# Calculated minimum direct gap and effective hole mass of sheets that contain sulfur

The table below lists the minimum direct gap and effective hole mass of 9 sheets that contain sulfur, all calculated with GLLB-SC in GPAW. The structures themselves were not relaxed in these calculations. That step had been done earlier with r2SCAN+D3(BJ).

| crystal | form | minimum direct gap (eV) | hole mass (mₑ) |
|---|---|---|---|
| ZrSn2S6 | single layer | 2.589 | 0.46 |
| HfPtSe2S2 | single layer | 1.549 | 0.37 |
| ZnPS3 | single layer | 4.089 | 0.54 |
| ZrSeS | single layer | 1.782 | 0.27 |
| GaS | single layer | 4.411 | 3.51 |
| Hf2TiS6 | 2 layers | 1.378 | 0.27 |
| Mo2TeS3 | single layer | 2.055 | 2.02 |
| ZrHfS4 | single layer | 2.406 | 0.31 |
| ZrS2 | single layer | 3.046 | 0.32 |

Of all the crystals here, GaS has the largest minimum direct gap (4.411 eV) and Hf2TiS6 the smallest (1.378 eV). A larger minimum direct gap mostly comes with a larger effective hole mass. ZrS2 and Mo2TeS3 go against this trend. ZrS2 has the larger minimum direct gap (3.046 eV against 2.055 eV), yet its effective hole mass is smaller, at 0.32 mₑ against 2.02 mₑ. On average, the minimum direct gap is 1.778 eV for the 3 crystals that contain hafnium and 2.995 eV for the others.